The following table gives calculated values of formation energy and density of states near the Fermi level for 12 crystals that contain tantalum. The calculations were carried out in CP2K 2026.2 at the PBE level.

```
crystal	formation energy (eV/atom)	DOS within 0.2 eV of the Fermi level (states/eV per atom)
HfTaMo2Si4 (Pmmm)	-0.2171	0.572
TaB2 (P6/mmm)	-0.6840	0.355
TaSiAs (P4/nmm)	-0.5081	0.252
Ta5NbN3 (Cm)	-1.0098	0.373
BaCaTa2O6 (I-42m)	-2.8663	0.251
Ta2Nb4C3 (Cm)	-0.5781	0.328
TaV2 (cubic Laves)	-0.1092	1.336
HfTaWC3 (P3m1)	-0.5948	0.341
HfTa3C2N2 (P3m1)	-0.7384	0.431
Ta3NbSi4 (Pmmm)	-0.2679	0.411
TiTaGe2 (Amm2)	-0.2646	0.481
Zr2TaNbSi4 (Pmmm)	-0.4016	0.522
```

The formation energy of TaV2, -0.1092 eV/atom, is the highest in the set, whereas that of BaCaTa2O6, -2.8663 eV/atom, is the lowest. On the whole, the formation energy is higher where the density of states near the Fermi level is higher, even if not every pair of crystals follows this pattern. An exception to the trend appears when Ta5NbN3 is compared with TaSiAs. The density of states near the Fermi level of Ta5NbN3, 0.373 states/eV per atom, is higher than that of TaSiAs, 0.252 states/eV per atom, and still its formation energy is lower, -1.0098 eV/atom against -0.5081 eV/atom.